This table holds minimum direct gaps for 10 crystals with the wurtzite structure. The values come from HSE06 calculations in Quantum ESPRESSO. Crystal structures come from a prior relaxation with PBEsol. Unlike the other columns, the mean atomic mass follows directly from the formula.

| crystal | minimum direct gap (eV) | mean atomic mass (u) |
|---|---|---|
| BN | 10.0 | 12.4 |
| BeO | 9.5 | 12.5 |
| SiC | 5.1 | 20.0 |
| MgO | 5.0 | 20.2 |
| AlN | 5.6 | 20.5 |
| BP | 3.7 | 20.9 |
| ZnO | 2.3 | 40.7 |
| LiBr | 6.0 | 43.4 |
| ZnS | 3.4 | 48.7 |
| CdO | 0.9 | 64.2 |

The mean atomic mass tends to be lower where the minimum direct gap is larger. One exception: LiBr has a larger minimum direct gap than MgO (6.0 eV against 5.0 eV), while its mean atomic mass is higher (43.4 u against 20.2 u). BN has the largest minimum direct gap in the table (10.0 eV), and CdO has the smallest (0.9 eV).